**Volume per atom and longitudinal speed of sound of crystals of space group C2/m**

Table lists 20 crystals of space group C2/m with volume per atom and longitudinal speed of sound, calculated with MACE-MPA-0 in MACE 0.3.16.

| crystal | volume per atom (Å³) | longitudinal speed of sound (km/s) |
|---|---|---|
| ZnTl2SnS4 | 24.2 | 2.62 |
| ThBaTe4 | 36.1 | 2.77 |
| ScZnAu6 | 17.8 | 3.04 |
| Pb6Se5S | 29.7 | 3.08 |
| Pb5SeS4 | 27.9 | 3.29 |
| Sn4TeSeS2 | 27.6 | 3.59 |
| LaLuS3 | 24.8 | 3.87 |
| Sr2LaTaAs4 | 26.7 | 4.12 |
| BaSrAl4Ga4 | 22.1 | 4.42 |
| FePd3 | 14.8 | 4.84 |
| Sr3Pt2O7 | 14.0 | 4.98 |
| Mg6ZnGeSe8 | 21.0 | 5.02 |
| Ta4Co7Cu | 12.8 | 5.06 |
| V2Cd2O7 | 15.0 | 5.13 |
| HfCoNiSi2 | 13.6 | 5.75 |
| ZrHf5N6 | 11.7 | 5.96 |
| Ta6C5 | 11.9 | 6.05 |
| Sr2ZrSnO6 | 14.0 | 6.57 |
| Ta6WB7 | 12.0 | 6.79 |
| Si5Ge | 21.0 | 7.20 |

Of all entries, ThBaTe4 has the largest volume per atom and ZrHf5N6 the smallest (36.1 Å³ and 11.7 Å³). Crystals with a higher longitudinal speed of sound mostly have a smaller volume per atom. Counterexample: longitudinal speed of sound of Si5Ge is higher than that of Ta4Co7Cu (7.20 km/s, 5.06 km/s), yet the volume per atom of Si5Ge is larger (21.0 Å³, 12.8 Å³). Sr2LaTaAs4 against ScZnAu6 is a further case. The longitudinal speed of sound of Sr2LaTaAs4 is higher (4.12 km/s against 3.04 km/s), while its volume per atom, at 26.7 Å³, is larger than the 17.8 Å³ found for ScZnAu6.